Below are 15 crystals of two elements with their mean nearest-neighbour distance, density and formation energy. The values come from calculations with PET-OMAD-S, run in UPET 0.3.1. The mean atomic mass was not calculated with the other values. It is taken from the formula.

```
crystal   structure  mean nearest-neighbour distance (Å)  density (g/cm³)  formation energy (eV/atom)  mean atomic mass (u)
MgS        wurtzite                                 2.44             2.08                       −1.43                 28.18
GaS          I4/mcm                                 2.47             4.24                       −0.50                 50.89
BaN2           C2/c                                 1.69             5.08                       −0.67                 55.11
Ge2C           Imma                                 1.90             5.88                        0.51                 52.42
Al5Ir          Pmmm                                 2.66             6.07                       −0.28                 54.52
YGa3     Cu3Au type                                 2.98             6.64                       −0.58                 74.52
CdAs           Pbca                                 2.54             6.67                       −0.05                 93.67
MoP            Pnma                                 2.44             7.44                       −0.67                 63.46
InBi         P4/nmm                                 3.14             9.26                       −0.02                161.90
Al5W3        P4/mmm                                 2.69             9.44                        0.03                 85.80
HfTi      CsCl type                                 2.91             9.95                        0.13                113.18
Rh3W       P6_3/mmc                                 2.67            14.76                       −0.31                123.14
NbPt           Pmma                                 2.78            15.03                       −0.65                143.99
OsMo        WC type                                 2.73            16.32                        0.07                143.09
ReW3           P2/m                                 2.71            19.85                        0.04                184.43
```

Where the mean nearest-neighbour distance is larger, the mean atomic mass is mostly higher as well. Not every pair fits. For YGa3 the mean nearest-neighbour distance is 2.98 Å, for Rh3W it is 2.67 Å, so YGa3 has the larger mean nearest-neighbour distance. Its mean atomic mass, 74.52 u, is still lower than that of Rh3W, 123.14 u. Compare Al5W3 and ReW3. Their mean nearest-neighbour distance is almost equal (2.69 Å and 2.71 Å), but their mean atomic mass is not (85.80 u and 184.43 u).